**Crystals of space group R3m: effective hole mass, band gap and formation energy**

This table presents the effective hole mass, band gap and formation energy of 6 crystals of space group R3m. The values were computed with PBEsol using VASP 6.6.1.

| crystal | hole mass (mₑ) | band gap (eV) | formation energy (eV/atom) |
|---|---|---|---|
| Si5Ge9 | 0.1 | 0.4 | 0.0148 |
| Al2GaB2P5 | 0.3 | 0.6 | -0.2214 |
| Ti2NiPtGe2 | 1.0 | 0.8 | -0.7971 |
| Si8GeSnC10 | 0.6 | 0.7 | -0.0341 |
| B5Sb2AsP2 | 0.3 | 0.3 | 0.1027 |
| AlGa3TlP5 | 0.2 | 0.6 | -0.2797 |

As a rule, those crystals whose band gap is larger have a formation energy that is lower. Not every pair follows the trend. Si8GeSnC10, whose band gap is larger than that of AlGa3TlP5 (0.7 eV versus 0.6 eV), has a formation energy of -0.0341 eV/atom, which is higher than the -0.2797 eV/atom found for AlGa3TlP5. Of all the entries, Ti2NiPtGe2 shows the largest band gap (0.8 eV) and B5Sb2AsP2 the smallest (0.3 eV).